Volume per atom and formation energy of crystals of space group Cmmm

The table gives calculated values of the volume per atom and formation energy for 15 crystals of space group Cmmm. The calculations were done in SIESTA 5.4.2 with vdW-DF-C09. It should be said that the mean atomic mass is taken from the formula and not from the calculations.

| crystal | volume per atom (Å³) | formation energy (eV/atom) | mean atomic mass (u) |
|---|---|---|---|
| VFeO4 | 9.2 | -2.1319 | 28 |
| VCoO4 | 9.1 | -2.0183 | 29 |
| VGaO4 | 10.0 | -2.2907 | 31 |
| TiSO | 14.0 | -2.4414 | 32 |
| HfV3N4 | 9.4 | -1.6184 | 48 |
| TiWO4 | 10.8 | -2.7161 | 49 |
| RuSO | 13.5 | -0.9003 | 50 |
| Al8CoNiRh2Ru4 | 13.0 | -0.7394 | 59 |
| Ba2SrHf3O9 | 14.3 | -3.7068 | 69 |
| ZrTiGe2 | 17.4 | -0.5974 | 71 |
| Ti2Al6CuPt3 | 14.7 | -0.6601 | 76 |
| TaSO | 15.1 | -2.0118 | 76 |
| Al6Ni2CuPt3 | 13.5 | -0.6971 | 77 |
| Al6CuPt3Ir2 | 14.0 | -0.7883 | 100 |
| TaNbW4 | 16.3 | -0.0698 | 168 |

The mean atomic mass and the volume per atom seem to follow each other: in most cases, a crystal with a higher mean atomic mass also has a larger volume per atom. Al6CuPt3Ir2 and ZrTiGe2 go against this tendency. Al6CuPt3Ir2 has the higher mean atomic mass of the two (100 u against 71 u), but its volume per atom (14.0 Å³) is smaller than that of ZrTiGe2 (17.4 Å³).